# Calculated minimum optical phonon frequency, lattice parameter c and maximum zone-centre phonon frequency without LO shift of crystals with the hcp structure

Calculated values (SevenNet-0, SevenNet 0.13.0) of the minimum optical phonon frequency, lattice parameter c and maximum zone-centre phonon frequency without LO shift are tabulated for 8 crystals with the hcp structure.

```
crystal  min. optical phonon at Γ (cm⁻¹)  c (Å)  max. phonon at Γ, no LO shift (cm⁻¹)
Co                                 134.3   4.01                                 265.4
Ni                                 140.8   4.06                                 323.8
Cu                                 102.0   4.17                                 237.0
Ru                                  32.8   4.29                                 160.7
Ir                                  68.7   4.46                                 102.6
Ti                                  58.2   4.70                                  81.9
Ta                                  43.5   4.98                                  97.7
Sn                                  28.5   5.56                                  48.7
```

Sn has the largest lattice parameter c (5.56 Å) and Co the smallest lattice parameter c (4.01 Å). Crystals with a higher maximum zone-centre phonon frequency without LO shift mostly have a smaller lattice parameter c. Ni and Co run against this. Ni has the higher maximum zone-centre phonon frequency without LO shift (323.8 cm⁻¹ against 265.4 cm⁻¹), but its lattice parameter c, 4.06 Å, is larger than the 4.01 Å of Co.